For 8 films that contain tellurium, the electron affinity, band gap and ionisation energy were calculated with HISS using the unnamed plane-wave code. The results are tabulated below. The geometries came from an earlier relaxation with HSE06.

| crystal | crystal structure | film | electron affinity (eV) | band gap (eV) | ionisation energy (eV) |
|---|---|---|---|---|---|
| Sn2Te5(100) | C2/m | 5.8 Å | 3.4 | 1.72 | 5.158 |
| Ag2GeTeS2(100) | Imm2 | 6.2 Å | 4.4 | 1.69 | 6.080 |
| Sc2TeS2(010) | Immm | 5.1 Å | 3.4 | 3.09 | 6.473 |
| Ga2GeTe(110) | I-42d | 4.2 Å | 3.7 | 1.89 | 5.604 |
| MgHgTe2(110) | I-42d | 11.4 Å | 3.7 | 2.39 | 6.068 |
| In2GeTe(110) | I-42d | 6.8 Å | 4.1 | 1.00 | 5.132 |
| ZnTe(11-20) | P6_422 | 11.4 Å | 4.1 | 1.43 | 5.515 |
| Mg2CdHgTe4(11-20) | P3m1 | 4.6 Å | 3.0 | 3.26 | 6.295 |

The band gap was largest for Mg2CdHgTe4(11-20), with 3.26 eV, and smallest for In2GeTe(110), with 1.00 eV. The electron affinity mostly fell as the band gap rose across the table. An exception appeared between MgHgTe2(110) and Sn2Te5(100). The band gap was 2.39 eV for MgHgTe2(110) and 1.72 eV for Sn2Te5(100), but the electron affinity was 3.7 eV and 3.4 eV, so the electron affinity of MgHgTe2(110) was larger. The band gap hardly differed between Sn2Te5(100) (1.72 eV) and Ag2GeTeS2(100) (1.69 eV), while the electron affinity did: 3.4 eV against 4.4 eV. For the 3 entries that contain germanium, the mean band gap came to 1.53 eV. For the others it came to 2.38 eV.